These 8 crystals that contain platinum are listed with their mean nearest-neighbour distance and density, which we calculated with PET-OMAD-S in UPET.

<table>
<tr><th>crystal</th><th>structure</th><th>mean nearest-neighbour distance (Å)</th><th>density (g/cm³)</th></tr>
<tr><td>AuPt3</td><td>C2/c</td><td>2.761</td><td>21.00</td></tr>
<tr><td>Pt6SbAs</td><td>I4mm</td><td>2.699</td><td>17.67</td></tr>
<tr><td>TiPt6Si2</td><td>P-62m</td><td>2.470</td><td>15.98</td></tr>
<tr><td>Hg2Pt</td><td>P4/mmm</td><td>2.775</td><td>15.21</td></tr>
<tr><td>YPt2Sn</td><td>Heusler</td><td>2.912</td><td>13.05</td></tr>
<tr><td>Pt2TeS</td><td>P2_1/m</td><td>2.388</td><td>11.28</td></tr>
<tr><td>LuYPt2Sb2</td><td>P-4m2</td><td>2.807</td><td>10.87</td></tr>
<tr><td>BaPtP</td><td>P2_13</td><td>2.611</td><td>8.75</td></tr>
</table>

The density spans from BaPtP, at 8.75 g/cm³, to AuPt3, at 21.00 g/cm³. Sorting by mean nearest-neighbour distance does not put the density in any recognisable order. Compare AuPt3 and Hg2Pt: the mean nearest-neighbour distance is almost equal (2.761 Å against 2.775 Å), the density is not (21.00 g/cm³ against 15.21 g/cm³).